### Table of density, band gap, density of states near the Fermi level and mean nearest-neighbour distance for crystals that contain silicon

The 9 crystals that contain silicon in the table come with their density, band gap, density of states near the Fermi level and mean nearest-neighbour distance. These are SCAN+rVV10 results from VASP 6.6.1.

```
crystal,density (g/cm³),band gap (eV),DOS within 0.2 eV of the Fermi level (states/eV per atom),mean nearest-neighbour distance (Å)
Pt2Si (I4/mmm),15.553,0.0,0.2,2.4412
TaSi2 (P6_422),9.222,0.0,0.3,2.5552
HfSi2 (P6_422),8.225,0.0,0.3,2.6552
TiCoSi (P-62m),5.942,0.0,0.6,2.3887
Si3Ge3PbC (P3m1),5.336,0.0,0.1,2.2473
CoSi2 (fluorite),5.148,0.0,0.3,2.2931
VSi2 (P6_422),4.765,0.0,0.5,2.4652
Si3Ge3SnC (P3m1),4.567,0.0,0.0,2.2353
ZrSi3Ge3C (P3m1),4.298,0.0,0.1,2.2255
```

The largest mean nearest-neighbour distance in the table belongs to HfSi2, at 2.6552 Å. The smallest belongs to ZrSi3Ge3C, at 2.2255 Å. Where the mean nearest-neighbour distance is larger, the density is usually higher too. HfSi2 and Pt2Si go against this tendency. HfSi2 has the larger mean nearest-neighbour distance (2.6552 Å against 2.4412 Å), but its density is lower (8.225 g/cm³ against 15.553 g/cm³).

Calculations like these do not show which crystals can be made. A few of the crystals listed exist only on paper.